The table below collects the elastic constant C13, density of states near the Fermi level, elastic constant C12 and elastic constant C11 of 6 crystals that contain selenium, all of which were calculated at the PBE level with SIESTA 5.4.2.

| crystal | structure | C13 (GPa) | DOS within 0.2 eV of the Fermi level (states/eV per atom) | C12 (GPa) | C11 (GPa) |
|---|---|---|---|---|---|
| CaCdGeSe3 | P-6 | 19.48 | 0.5 | 43.52 | 61 |
| GaAuSe2 | R3m | 25.01 | 0.3 | 67.42 | 80 |
| MoSeO2 | P4/mmm | 27.60 | 0.2 | 34.72 | 457 |
| ZnCuSe2 | R3m | 39.44 | 0.6 | 42.72 | 82 |
| Ti4TeSe3 | P-6m2 | 84.52 | 0.7 | 60.93 | 153 |
| CoAuSe2 | R3m | 63.68 | 0.9 | 110.71 | 83 |

The highest density of states near the Fermi level in the set belongs to CoAuSe2 (0.9 states/eV per atom), and the lowest to MoSeO2 (0.2 states/eV per atom). Taken together, the entries show the elastic constant C13 growing with the density of states near the Fermi level in most cases, so that a higher density of states near the Fermi level mostly goes with a higher elastic constant C13. One pair that goes against it is CaCdGeSe3 and MoSeO2. Although CaCdGeSe3 has the higher density of states near the Fermi level, 0.5 states/eV per atom compared with 0.2 states/eV per atom, its elastic constant C13 of 19.48 GPa is lower than the 27.60 GPa of MoSeO2.